Table of density of states near the Fermi level, work function and mean nearest-neighbour distance for films with (001) faces

For 16 films with (001) faces I calculated the density of states near the Fermi level, work function and mean nearest-neighbour distance with PBEsol, running the calculations in SIESTA 5.4.2. The table lists the results.

| crystal | crystal structure | film | DOS within 0.2 eV of the Fermi level (states/eV per atom) | work function (eV) | mean nearest-neighbour distance (Å) |
|---|---|---|---|---|---|
| LaTe(001) | – | 10 Å, La at the surface | 0.5 | 2.6 | 3.14 |
| LaY2Te3(001) | – | 10 Å, Y at the surface | 0.5 | 3.0 | 3.06 |
| LaS(001) | rock salt | 11.6 Å | 0.6 | 2.1 | 2.85 |
| Nb(001) | bcc | 19.6 Å | 1.3 | 3.1 | 2.80 |
| Ti3AlGaSn(001) | – | 14 Å, Sn at the surface | 0.9 | 4.1 | 2.75 |
| Ti(001) | fcc | 8.1 Å | 1.8 | 3.4 | 2.74 |
| Pt(001) | fcc | 11.7 Å | 1.9 | 5.6 | 2.74 |
| LaYS2(001) | – | 11 Å, La at the surface | 0.5 | 2.0 | 2.74 |
| Pd(001) | fcc | 11.6 Å | 2.1 | 5.1 | 2.72 |
| Li9Al4(001) | C2/m | 15.5 Å | 0.3 | 2.4 | 2.70 |
| YS(001) | – | 11 Å, Y at the surface | 0.5 | 2.3 | 2.69 |
| Al5Co(001) | P2/m | 19.4 Å | 0.5 | 3.9 | 2.59 |
| FeNiCuO3(001) | – | 13 Å, Cu at the surface | 0.6 | 4.8 | 2.02 |
| SrNiO2(001) | Cmcm | 3.7 Å | 0.8 | 3.1 | 1.97 |
| RuO2(001) | rutile | 4.6 Å | 0.7 | 4.4 | 1.87 |
| MoO2(001) | P4_2/mnm | 4.8 Å | 0.3 | 3.0 | 1.87 |

Most crystals with a higher density of states near the Fermi level also come out with a larger work function. Against this tendency, the work function of LaS(001) (2.1 eV) is smaller than that of MoO2(001) (3.0 eV), although LaS(001) has a higher density of states near the Fermi level (0.6 states/eV per atom against 0.3 states/eV per atom).